**Maximum atomic spin moment, maximum gap near the Fermi level and maximum shift of a host atom of lithium vacancies**

I ran 7 lithium vacancies through Quantum ESPRESSO at the PBE level. The table gives their maximum atomic spin moment, maximum gap near the Fermi level and maximum shift of a host atom.

| crystal | crystal structure | defect | max. spin moment of an atom (μB) | max. gap near the Fermi level (eV) | max. shift of a host atom (Å) |
|---|---|---|---|---|---|
| Na2LiF3 | P-3m1 | Li vacancy, cell of 23 atoms | 0.14 | 6.696 | 0.16 |
| LiNbO3 | R3c | Li vacancy, cell of 39 atoms | 0.09 | 3.326 | 0.15 |
| LiO | P6_3/mmc | Li vacancy (site 2 of 2), cell of 31 atoms | 0.11 | 2.015 | 0.10 |
| LiAlS2 | P3m1 | Li vacancy, cell of 35 atoms | 0.13 | 1.316 | 0.20 |
| LiF | I4/mmm | Li vacancy, +0.5% biaxial strain in the (001) plane, cell of 31 atoms | 0.08 | 8.891 | 0.10 |
| Li16Nb2N8O | R-3 | Li vacancy (next to 6 Li, 3 N and 1 O), cell of 26 atoms | 0.15 | 3.583 | 0.27 |
| LiTaO3 | R3c | Li vacancy, cell of 39 atoms | 0.12 | 3.516 | 0.15 |

Maximum atomic spin moment and maximum shift of a host atom tend to go together. Where the maximum atomic spin moment is larger, the maximum shift of a host atom is usually larger too. Compare the Li vacancy in Na2LiF3 with the Li vacancy in LiAlS2. The Li vacancy in Na2LiF3 has a larger maximum atomic spin moment (0.14 μB against 0.13 μB). Its maximum shift of a host atom, though, is smaller: 0.16 Å against 0.20 Å.